**Crystals of three elements: calculated Debye temperature, elastic constant C33 and entropy at 298 K**

For 8 crystals of three elements, the table reports the Debye temperature, elastic constant C33 and entropy at 298 K. All entries come from PET-OMAD-S calculations that we run in UPET 0.3.1.

| crystal | structure | elastic Debye temperature (K) | C33 (GPa) | entropy at 298 K (J/(K·mol of atoms)) |
|---|---|---|---|---|
| Ga2SbP | I-42d | 310.3 | 95 | 33 |
| MgZnSe2 | R3m | 244.9 | 92 | 35 |
| Ga3SbAs2 | I-4m2 | 284.4 | 85 | 35 |
| GaAlSb2 | I-42d | 258.3 | 74 | 36 |
| InAlSb2 | R3m | 232.6 | 92 | 38 |
| InAuPd2 | P-3m1 | 216.9 | 267 | 41 |
| Cd2TeS | R3m | 169.5 | 80 | 42 |
| CsYTe2 | R-3m | 175.8 | 54 | 48 |

A higher entropy at 298 K mostly goes with a lower Debye temperature in this set. One exception is GaAlSb2: its entropy at 298 K is higher than that of MgZnSe2 (36 J/(K·mol of atoms) against 35 J/(K·mol of atoms)), yet its Debye temperature is higher (258.3 K against 244.9 K). We split the table into the 3 crystals that contain gallium and the others. Their mean Debye temperature is 284.3 K and 207.9 K, respectively. The Debye temperature ranges from 169.5 K for Cd2TeS to 310.3 K for Ga2SbP.